### Outward shift of the neighbours and gap between filled and empty levels across point defects in crystals that contain selenium

The table below lists the outward shift of the neighbours and gap between filled and empty levels of 12 point defects in crystals that contain selenium. All values were calculated with rev-vdW-DF2 in Quantum ESPRESSO 7.5.

```
crystal,crystal structure,defect,mean outward shift of neighbours (Å),gap between filled and empty levels (eV)
MoSe2,P6_3/mmc,"Se vacancy, cell of 23 atoms",-0.045,0.25
GeSe,R3m,"Ge vacancy, cell of 31 atoms",0.038,0.00
GaIn3Se2S2,R3m,"In-on-Ga antisite, +2.4% biaxial strain in the (0001) plane, cell of 32 atoms",0.135,0.13
GeBi2Te2Se2,R3m,"Se-on-Bi antisite (site 1 of 2), cell of 28 atoms",0.051,0.00
ZrHf2Se4S2,P3m1,"Zr-on-Hf antisite (next to 3 S and 3 Se), cell of 36 atoms",0.015,0.29
W3MoSe3S5,Pm,"S-on-Se antisite (next to 3 W), cell of 24 atoms",-0.024,0.94
Ge2SnTe2Se,P3m1,"Ge vacancy (next to 3 Se and 3 Te), cell of 23 atoms",-0.008,0.00
PbSe,rock salt,"Se-on-Pb antisite, cell of 32 atoms",-0.045,0.00
Ge4TeSe2S,Pm,"Te-on-Se antisite (site 2 of 2), cell of 32 atoms",0.143,0.62
WMoTe3Se,Cm,"Se-on-W antisite (next to 3 Se and 3 Te), cell of 24 atoms",0.215,0.00
MoTeSe,P-6m2,"Se vacancy, cell of 23 atoms",-0.017,0.00
WMoSeS3,P3m1,"W-on-Mo antisite, cell of 24 atoms",0.001,0.85
```

The outward shift of the neighbours does not follow the gap between filled and empty levels in any evident way.